Maximum zone-centre phonon frequency without LO shift, density of states near the Fermi level and lattice parameter a in crystals with the rock-salt structure

Calculations with r2SCAN in VASP give the maximum zone-centre phonon frequency without LO shift, density of states near the Fermi level and lattice parameter a shown here. The set holds 11 crystals with the rock-salt structure. One column is different. The mean atomic mass comes from the formula, not from the calculations.

```
crystal,mean atomic mass (u),"max. phonon at Γ, no LO shift (cm⁻¹)",DOS within 0.2 eV of the Fermi level (states/eV per atom),a (Å)
CoH,30.0,677.4,0.440,3.6856
CuO,39.8,378.3,0.720,4.1923
MoN,55.0,107.3,0.842,4.3295
TaO,98.5,189.6,0.615,4.4735
ZrO,53.6,396.0,0.456,4.5774
ZrC,51.6,403.7,0.134,4.7129
GaSb,95.7,117.8,0.551,5.7418
ScTe,86.3,198.8,0.760,5.8932
LuBi,192.0,117.8,0.112,6.2060
SnBi,163.8,68.1,0.514,6.3144
YBi,148.9,139.3,0.116,6.3297
```

The largest lattice parameter a belongs to YBi (6.3297 Å). The smallest lattice parameter a belongs to CoH (3.6856 Å). There is a tendency here. Crystals with a larger lattice parameter a mostly show a higher mean atomic mass too. ZrC goes against this. Its lattice parameter a is larger than that of MoN, 4.7129 Å against 4.3295 Å. Yet its mean atomic mass is lower: 51.6 u against 55.0 u. A mean lattice parameter a of 6.2834 Å holds for the 3 crystals that contain bismuth. The remaining crystals average 4.7008 Å.